The table below lists the band gaps of 9 crystals that contain nitrogen, as they were calculated with DSH in VASP. All structures used here had first been relaxed with PBEsol. No calculation was needed for the mean atomic mass, which was obtained from the formula of each crystal.

| crystal | mean atomic mass (u) | band gap (eV) |
|---|---|---|
| Al2GaN3 (Imm2) | 28 | 5.2 |
| Sc2AlInN4 (P2/m) | 36 | 2.9 |
| GaBN2 (P3m1) | 27 | 5.2 |
| ScGaN2 (Pmc2_1) | 36 | 4.0 |
| ScAlN2 (Pmc2_1) | 25 | 3.5 |
| ScInN2 (Pmma) | 47 | 2.1 |
| YSc2InN4 (P2/m) | 44 | 2.0 |
| Zr2N2O (I4/mmm) | 45 | 3.3 |
| Sc2GaInN4 (P2/m) | 41 | 3.2 |

Crystals with a larger band gap tended to have a lower mean atomic mass. An exception was found in Al2GaN3 and ScAlN2. Although the band gap was larger for Al2GaN3 (5.2 eV) than for ScAlN2 (3.5 eV), the mean atomic mass of Al2GaN3 was higher: 28 u against 25 u. The tendency was likewise broken by Zr2N2O when set beside Sc2AlInN4. Its band gap was larger, 3.3 eV as opposed to 2.9 eV for Sc2AlInN4, while its mean atomic mass was higher, 45 u as opposed to 36 u. The 4 crystals that contain indium had a mean band gap of 2.5 eV, the others one of 4.2 eV.